# Computed maximum atomic spin moment and maximum gap near the Fermi level for point defects in crystals that contain fluorine

The table covers 15 point defects in crystals that contain fluorine. Each row gives the maximum atomic spin moment and maximum gap near the Fermi level as calculated with PBE in GPAW.

| crystal | crystal structure | defect | max. spin moment of an atom (μB) | max. gap near the Fermi level (eV) |
|---|---|---|---|---|
| RbMgF3 | cubic perovskite | F vacancy, cell of 34 atoms | 0.039 | 5.155 |
| Na3ZrF8 | Cmcm | Zr-on-Na antisite (site 2 of 2), cell of 24 atoms | 0.532 | 3.754 |
| CaClF | Pmmn | 25% Se, +1.2% biaxial strain in the (100) plane | 0.346 | 3.761 |
| CaCuF4 | I4/mcm | Cu vacancy, cell of 23 atoms | 0.415 | 4.489 |
| K2TiF6 | P-3m1 | Ti interstitial, cell of 28 atoms | 0.506 | 3.943 |
| CdSnF6 | R-3 | Al-doped, cell of 32 atoms | 0.117 | 3.812 |
| LiAsF6 | R-3 | Sn-doped, cell of 32 atoms | 0.086 | 4.930 |
| LuF3 | P-3c1 | F vacancy (next to 9 F and 3 Lu), cell of 23 atoms | 0.080 | 5.253 |
| MgF2 | Imma | Cu-doped, cell of 24 atoms | 0.749 | 3.715 |
| NaF | rock salt | Co-doped, cell of 32 atoms | 1.847 | 4.428 |
| RbF | P6_3/mmc | Rb vacancy, cell of 31 atoms | 0.079 | 5.033 |
| KAuF4 | I4/mcm | F vacancy, cell of 23 atoms | 0.511 | 1.881 |
| BaClF | P4/nmm | 25% O | 0.467 | 4.450 |
| BaCaF4 | R-3m | Na-doped, cell of 24 atoms | 0.144 | 6.485 |
| ZnF2 | rutile | 25% Ag, +1.6% biaxial strain in the (001) plane | 0.562 | 2.073 |

There is a tendency for the maximum gap near the Fermi level to be smaller where the maximum atomic spin moment is larger. Co-doped NaF and the F vacancy in KAuF4 go against this: the maximum atomic spin moment of Co-doped NaF is larger (1.847 μB against 0.511 μB), yet its maximum gap near the Fermi level is larger (4.428 eV against 1.881 eV). A further exception is the Cu vacancy in CaCuF4 compared with Al-doped CdSnF6. Its maximum atomic spin moment is larger (0.415 μB vs. 0.117 μB), while its maximum gap near the Fermi level is larger (4.489 eV vs. 3.812 eV). A close match in maximum atomic spin moment does not mean a close maximum gap near the Fermi level. The Ti interstitial in K2TiF6 and the F vacancy in KAuF4 have 0.506 μB and 0.511 μB, but 3.943 eV and 1.881 eV.